Calculated density, effective electron mass, effective hole mass and minimum direct gap for crystals of space group R32

Using VASP and the PBEsol method, we computed the density, effective electron mass, effective hole mass and minimum direct gap for 8 crystals of space group R32, and the table gathers them in one place.

| crystal | density (g/cm³) | electron mass (mₑ) | hole mass (mₑ) | minimum direct gap (eV) |
|---|---|---|---|---|
| LaYAl2Se6 | 5.503 | 0.78 | 0.288 | 0.7 |
| Sc5AlN6 | 3.673 | 0.41 | 0.377 | 1.6 |
| ZrPbBi2O6 | 8.280 | 3.02 | 0.616 | 1.0 |
| YSc2InO6 | 5.266 | 0.42 | 0.703 | 2.2 |
| ZrAl2PbO6 | 7.148 | 1.29 | 1.232 | 2.8 |
| ZrGa2PbO6 | 7.871 | 0.73 | 1.431 | 2.6 |
| NaP2HO6 | 4.133 | 0.30 | 2.190 | 2.0 |
| Y2SnPbO6 | 6.647 | 4.43 | 2.647 | 1.2 |

No crystal here exceeds ZrPbBi2O6 in density, which reaches 8.280 g/cm³, and none falls below Sc5AlN6, at 3.673 g/cm³. As a rule of thumb, the density follows the effective electron mass here. A crystal whose effective electron mass is larger mostly has a density that is higher. The tendency does not hold everywhere. Compared with ZrGa2PbO6, Y2SnPbO6 has a larger effective electron mass (4.43 mₑ against 0.73 mₑ) but a lower density (6.647 g/cm³ against 7.871 g/cm³). On average, the density is 7.486 g/cm³ for the 4 crystals that contain lead and 4.644 g/cm³ for the remaining ones. One limitation applies throughout: calculations like these do not establish that each crystal can be made, and some are purely hypothetical.